**Calculated substitution energy and maximum gap near the Fermi level of point defects in crystals that contain scandium**

Using VASP with rev-vdW-DF2, we calculated the substitution energy and maximum gap near the Fermi level of 6 point defects in crystals that contain scandium. The table summarizes the values.

| crystal | crystal structure | defect | substitution energy (eV) | max. gap near the Fermi level (eV) |
|---|---|---|---|---|
| ScAlSe3 | P3m1 | Sn-doped, cell of 35 atoms | 2.000 | 1.1 |
| Sc2Ge2S5 | P-3m1 | Ti-doped, cell of 36 atoms | 1.851 | 0.6 |
| Sc4GeTe7 | P-3m1 | As-doped, cell of 36 atoms | 0.481 | 0.3 |
| Sc2Ge2Te5 | P-3m1 | Ca-doped, cell of 36 atoms | 0.450 | 0.7 |
| ScGe2SbTe5 | P3m1 | Ga-doped, cell of 36 atoms | -0.080 | 0.3 |
| ScGeSbTe4 | R3m | Li-doped, cell of 28 atoms | -0.849 | 0.3 |

At the upper end of the substitution energy values is Sn-doped ScAlSe3, with 2.000 eV. At the lower end is Li-doped ScGeSbTe4, with -0.849 eV. The substitution energy and the maximum gap near the Fermi level mostly move in the same direction. A crystal with a higher substitution energy usually also has a larger maximum gap near the Fermi level. Compare Ti-doped Sc2Ge2S5 and Ca-doped Sc2Ge2Te5: the substitution energy is higher for Ti-doped Sc2Ge2S5 (1.851 eV as opposed to 0.450 eV), yet the maximum gap near the Fermi level of Ti-doped Sc2Ge2S5 is smaller, at 0.6 eV against 0.7 eV.